For 13 crystals that contain aluminium we tabulate the volume per atom and density. These are computed results, obtained with SevenNet-0 using SevenNet 0.13.0. The mean atomic mass in the table is not a calculated result. It follows directly from the chemical formula.

| crystal | structure | volume per atom (Å³) | mean atomic mass (u) | density (g/cm³) |
|---|---|---|---|---|
| AlF3 | ReO3 type | 12.000 | 21.0 | 2.9 |
| Al6PN5 | P3m1 | 11.826 | 21.9 | 3.1 |
| ScAl3N4 | Pm-3m | 9.294 | 22.7 | 4.1 |
| GaAl3N4 | Pm | 10.887 | 25.8 | 3.9 |
| MgAlInO4 | R3m | 11.548 | 32.9 | 4.7 |
| Sc2Al2InN5 | Imm2 | 10.655 | 32.9 | 5.1 |
| Al2Ga3P5 | Cm | 20.875 | 41.8 | 3.3 |
| Al2CoNi | P4/mmm | 11.853 | 42.9 | 6.0 |
| AlGa | R-3m | 17.406 | 48.4 | 4.6 |
| AlIn2P3 | P3m1 | 24.442 | 58.3 | 4.0 |
| Al4NiCu2Ir | Cmmm | 13.191 | 60.7 | 7.6 |
| Y3Al2 | P4_2/mnm | 26.029 | 64.1 | 4.1 |
| Zn2AlCuTe4 | Ama2 | 28.783 | 91.5 | 5.3 |

The volume per atom and the mean atomic mass tend to rise together: a larger volume per atom mostly goes with a higher mean atomic mass. One case running against this is AlF3, whose volume per atom (12.000 Å³) exceeds that of Sc2Al2InN5 (10.655 Å³) while its mean atomic mass (21.0 u) is lower than that of Sc2Al2InN5 (32.9 u). For the volume per atom, the extremes are Zn2AlCuTe4 (28.783 Å³) and ScAl3N4 (9.294 Å³), the former being the largest and the latter the smallest.